We calculated the surface energy and mean nearest-neighbour distance of 13 films with (010) faces with PET-MAD-S 1.6, using UPET 0.3.1. The results are collected in the table.

```
crystal,crystal structure,film,surface energy (J/m²),mean nearest-neighbour distance (Å)
Ti2SiGe(010),P2_1/m,9.1 Å,1.8,2.4999
TiWO4(010),Cmmm,10.4 Å,1.0,1.9273
PtIrSi2(010),P2_1/m,5.3 Å,2.0,2.3487
TaNbP2(010),Imm2,6.7 Å,2.8,2.4518
Ta2O5(010),Cmmm,13.0 Å,0.8,1.9272
WMo4(010),Fmmm,6.7 Å,3.1,2.6724
CsPbBr3(010),Pnma,4.7 Å,0.1,2.9318
TaW(010),Cmmm,4.6 Å,3.0,2.6710
Al2GaAs3(010),Imm2,12.2 Å,0.9,2.4420
WMoSi2Ge2(010),Cmmm,8.1 Å,1.6,2.5472
SiO2(010),Pna2_1,7.1 Å,2.1,1.5758
TiSi(010),Cmmm,8.4 Å,1.3,2.6129
NaCo2AgO4(010),C2/m,5.7 Å,1.7,1.9699
```

The surface energy ranges from 0.1 J/m² for CsPbBr3(010) to 3.1 J/m² for WMo4(010). We see no clear connection between the surface energy and the mean nearest-neighbour distance of these crystals.